Below are heat capacity at 300 K and band gap for 15 crystals of space group Pm-3m that contain tellurium. All numbers come from PBEsol calculations run in VASP.

| crystal | isobaric heat capacity at 300 K (J/(K·mol of atoms)) | band gap (eV) |
|---|---|---|
| Li8Te3S | 22.7 | 2.26 |
| K8Te3Se | 25.3 | 2.05 |
| Sr4TeS3 | 24.5 | 2.00 |
| Ca4TeSe3 | 24.4 | 1.71 |
| Sr4Te3Se | 25.0 | 1.64 |
| BaSr3Te4 | 25.0 | 1.51 |
| Sr3CaTe4 | 24.9 | 1.50 |
| Ba3SrTe4 | 25.1 | 1.47 |
| Ca4Te3Se | 24.6 | 1.45 |
| Ca3PbTe4 | 24.9 | 1.21 |
| LaPb3Te4 | 25.7 | 0.00 |
| La3PbTe4 | 25.4 | 0.00 |
| La4Te3S | 25.4 | 0.00 |
| La4PTe3 | 25.1 | 0.00 |
| Sn3PbTe4 | 25.6 | 0.00 |

The heat capacity at 300 K mostly runs against the band gap here, with some exceptions. K8Te3Se and Ca4Te3Se go against this: K8Te3Se has the larger band gap (2.05 eV against 1.45 eV), yet its heat capacity at 300 K is higher, 25.3 J/(K·mol of atoms) against 24.6 J/(K·mol of atoms). The 3 crystals that contain sulfur have a mean heat capacity at 300 K of 24.2 J/(K·mol of atoms). The others average 25.1 J/(K·mol of atoms).